Calculated density of states near the Fermi level and formation energy of crystals that contain molybdenum

Using PBEsol calculations run in CP2K, the density of states near the Fermi level and formation energy were determined for 13 crystals that contain molybdenum. The results are shown below. Unlike the other columns, the mean atomic mass does not come from the calculations. It is fixed by the formula of each crystal.

| crystal | structure | DOS within 0.2 eV of the Fermi level (states/eV per atom) | mean atomic mass (u) | formation energy (eV/atom) |
|---|---|---|---|---|
| Ti2Nb2MoN5 | Cm | 0.41 | 44.8 | -1.3476 |
| ZrVMoN3 | Imm2 | 0.61 | 46.7 | -0.9351 |
| MoSi2 | I4/mmm | 0.08 | 50.7 | -0.5395 |
| TiMoN | R3m | 0.55 | 52.6 | -0.9196 |
| Zr2Mo3N5 | P-6m2 | 0.41 | 54.0 | -0.9660 |
| Ru2MoCN2 | P3m1 | 0.38 | 56.4 | 0.2902 |
| TaMo2CN2 | P3m1 | 0.32 | 68.8 | -0.6770 |
| W2MoSi4Ge2 | Cm | 0.13 | 80.1 | -0.3209 |
| Ru3Mo5 | C2/m | 1.01 | 97.9 | 0.1677 |
| PtMoSi | half-Heusler | 1.24 | 106.4 | 0.0401 |
| Cd3Mo | Cu3Au type | 0.54 | 108.3 | 0.3583 |
| TaMo | Cmmm | 0.66 | 138.4 | -0.1110 |
| WMo | CsCl type | 0.51 | 139.9 | -0.0059 |

Sorting the crystals by formation energy reveals a general tendency for the mean atomic mass to be higher where the formation energy is higher. Comparing Ru2MoCN2 with TaMo shows a departure from the tendency: Ru2MoCN2 has the higher formation energy (0.2902 eV/atom versus -0.1110 eV/atom) but the lower mean atomic mass (56.4 u versus 138.4 u). The two ends of the range in formation energy are marked by Cd3Mo, with 0.3583 eV/atom, and by Ti2Nb2MoN5, with -1.3476 eV/atom. Separating the table into the 6 crystals that contain nitrogen and the rest gives mean values of the formation energy of -0.7592 eV/atom and -0.0587 eV/atom respectively.